**Calculated density of states near the Fermi level and work function of films that contain aluminium**

The table below lists the density of states near the Fermi level and work function of 13 films that contain aluminium, all calculated with HSE06 in the unnamed plane-wave code. The atomic positions and cell shapes were optimized in advance with another method, r2SCAN.

| crystal | crystal structure | film | DOS within 0.2 eV of the Fermi level (states/eV per atom) | work function (eV) |
|---|---|---|---|---|
| Ti5AlSb2(101) | I4/mcm | 9.2 Å | 0.57 | 3.822 |
| Ti3Al2Mo(10-10) | P-3m1 | 15.4 Å | 0.38 | 4.024 |
| Al3Cu3Ag(11-20) | R3m | 6.9 Å | 0.29 | 4.137 |
| TiAlAg2(110) | P4/mmm | 8.4 Å | 0.39 | 4.188 |
| Ti4Al5Ag(110) | P4/mmm | 8.0 Å | 0.59 | 4.217 |
| Al4CoIr2(0001) | R-3m | 6.6 Å | 0.46 | 4.357 |
| TaAlCu2(110) | P4/mmm | 10.1 Å | 0.43 | 4.410 |
| NbAl5Ni2(100) | I4/mmm | 5.9 Å | 0.26 | 4.508 |
| AlPd(110) | P2_13 | 13.7 Å | 0.29 | 4.575 |
| TiAl5Ru6(010) | Cmmm | 19.0 Å | 0.53 | 4.755 |
| Mn2Al(110) | I4/mmm | 9.7 Å | 0.29 | 4.806 |
| Al3Ru4Mo(100) | I4/mmm | 10.6 Å | 0.37 | 4.828 |
| AlPd8(001) | I4/mmm | 5.8 Å | 0.69 | 5.025 |

Among the crystals in the table, AlPd8(001) has the highest density of states near the Fermi level, at 0.69 states/eV per atom, and NbAl5Ni2(100) the lowest, at 0.26 states/eV per atom. Sorting the crystals by density of states near the Fermi level reveals no consistent pattern in their work function.